Table of change in volume per atom and distance to the site's neighbours for point defects in crystals that contain oxygen

Unnamed-code calculations with r2SCAN gave the change in volume per atom and distance to the site's neighbours of the 15 point defects in crystals that contain oxygen in the table.

| crystal | crystal structure | defect | change in volume (%) | mean distance to neighbours (Å) |
|---|---|---|---|---|
| SrNi4O8 | R-3m | 25% Co | -3.545 | 1.89 |
| BaBiO3 | R-3 | Pb-doped, cell of 30 atoms | -0.738 | 2.19 |
| Ca3SiO | Imma | P-doped, cell of 40 atoms | -0.632 | 3.34 |
| MgZnO2 | Cmmm | Al-doped, +1.6% biaxial strain in the (001) plane, cell of 32 atoms | -0.038 | 1.80 |
| LiLa2FeO6 | R-3 | F-doped, cell of 40 atoms | 0.205 | 2.00 |
| PbTiO3 | P4mm | Ge-doped, cell of 40 atoms | 0.323 | 2.57 |
| Mg2Zn3CdO6 | P3m1 | 8.33% Ga | 0.608 | 2.04 |
| Y3TaO7 | Cmcm | Sr-doped, cell of 44 atoms | 1.251 | 2.60 |
| InGaZnO4 | R3m | Cd-doped, cell of 28 atoms | 2.974 | 2.13 |
| BaGeB2O6 | R-3 | S-doped, cell of 40 atoms | 3.310 | 1.82 |
| Sr2RuO4 | I4/mmm | P-doped, cell of 35 atoms | 3.431 | 2.23 |
| Mg2Zn5O7 | R3m | La-doped, cell of 42 atoms | 3.818 | 2.27 |
| SrSiO3 | cubic perovskite | Sn-doped, cell of 40 atoms | 4.437 | 2.00 |
| Al2O3 | Pbcn | Pb-doped, cell of 40 atoms | 4.871 | 2.24 |
| GeO2 | rutile | Te-doped, cell of 24 atoms | 6.963 | 2.09 |

No pattern connecting distance to the site's neighbours and change in volume per atom emerges from this table.